This table contains 10 films with (001) faces. For each, the density of states near the Fermi level and work function were calculated with vdW-DF-cx in SIESTA 5.4.2. The crystal structures were relaxed beforehand with PBEsol.

```
crystal         crystal structure                   film  DOS within 0.2 eV of the Fermi level (states/eV per atom)  work function (eV)
Ni2Pt(001)                   P2/m                  6.3 Å                                                      1.732                5.36
NiPd3(001)                   C2/c                  6.6 Å                                                      1.819                5.23
CoB(001)                     Pnma                  7.8 Å                                                      0.719                5.05
Pd3Ir2(001)                  Immm                  6.8 Å                                                      1.608                4.87
VO2(001)                 P4_2/mnm                  5.6 Å                                                      0.472                4.71
Ni2AuSn(001)                 Cmcm                  6.4 Å                                                      0.655                4.60
Co(001)                       fcc                  3.5 Å                                                      1.312                4.42
Ti2Si2GeC(001)                  –  9 Å, C at the surface                                                      0.437                4.03
Zr2HfN3(001)                 Immm                  9.6 Å                                                      0.346                2.28
ZrHfN2(001)              I4_1/amd                  4.5 Å                                                      0.464                2.10
```

Ni2Pt(001) shows the largest work function in the table, 5.36 eV. The smallest work function, 2.10 eV, belongs to ZrHfN2(001). Across the table, the work function mostly increases with the density of states near the Fermi level.

Co(001) and VO2(001) depart from this tendency. The density of states near the Fermi level of Co(001) is higher (1.312 states/eV per atom against 0.472 states/eV per atom), but its work function is smaller (4.42 eV against 4.71 eV). The density of states near the Fermi level of VO2(001), 0.472 states/eV per atom, is close to that of ZrHfN2(001), 0.464 states/eV per atom. Their work functions differ clearly: 4.71 eV against 2.10 eV. The mean work function is 5.06 eV among the 3 crystals that contain nickel and 3.92 eV among the others.